In this exercise we work with 10 point defects in crystals that contain tantalum, whose defect formation energy, density of states near the Fermi level and outward shift of the neighbours were computed at the r2SCAN level in VASP 6.6.1.

```
crystal     crystal structure                                             defect  defect formation energy (eV)  DOS within 0.4 eV of the Fermi level (states/eV per atom)  mean outward shift of neighbours (Å)
HfTaC2                   R-3m                       Ta vacancy, cell of 31 atoms                           5.6                                                      0.192                                  0.07
Ta3CN2                   Pmm2         Ta vacancy (site 3 of 4), cell of 23 atoms                           6.2                                                      0.300                                  0.14
TaVC                     P3m1                 Ta-on-V antisite, cell of 27 atoms                          −0.1                                                      0.390                                  0.03
TaAl10W                  P312  Ta-on-Al antisite (site 2 of 5), cell of 36 atoms                          −0.4                                                      0.226                                  0.02
TiTaAl6                P4/mmm                       Ta vacancy, cell of 31 atoms                           1.9                                                      0.293                                 −0.01
HfTi2TaSi8                 Pm  Ti-on-Si antisite (site 6 of 8), cell of 24 atoms                           0.1                                                      0.352                                  0.02
TiTaSi4                  F222                Ti-on-Ta antisite, cell of 36 atoms                          −0.3                                                      0.261                                 −0.02
TaWMo2P4                 Amm2         Mo vacancy (site 1 of 2), cell of 23 atoms                           2.2                                                      0.327                                 −0.04
TaNbN2                  P-3m1                        N vacancy, cell of 35 atoms                           3.9                                                      0.361                                  0.04
Ta2C                CdI2 type                       Ta vacancy, cell of 26 atoms                           5.2                                                      0.369                                  0.09
```

As a rule, though not without exceptions, a higher defect formation energy goes together with a larger outward shift of the neighbours in this table. The Mo vacancy in TaWMo2P4 runs against this trend. Its defect formation energy is higher than that of the Ta-on-Al antisite in TaAl10W (2.2 eV against −0.4 eV), yet its outward shift of the neighbours is smaller (−0.04 Å against 0.02 Å). The 4 crystals that contain carbon have a mean outward shift of the neighbours of 0.08 Å. The others average 0.00 Å. At the top of the range stands the Ta vacancy in Ta3CN2, with an outward shift of the neighbours of 0.14 Å. At the bottom stands the Mo vacancy in TaWMo2P4, with −0.04 Å. For these neutral defects, the energies correspond to exchanging atoms with the pure elements.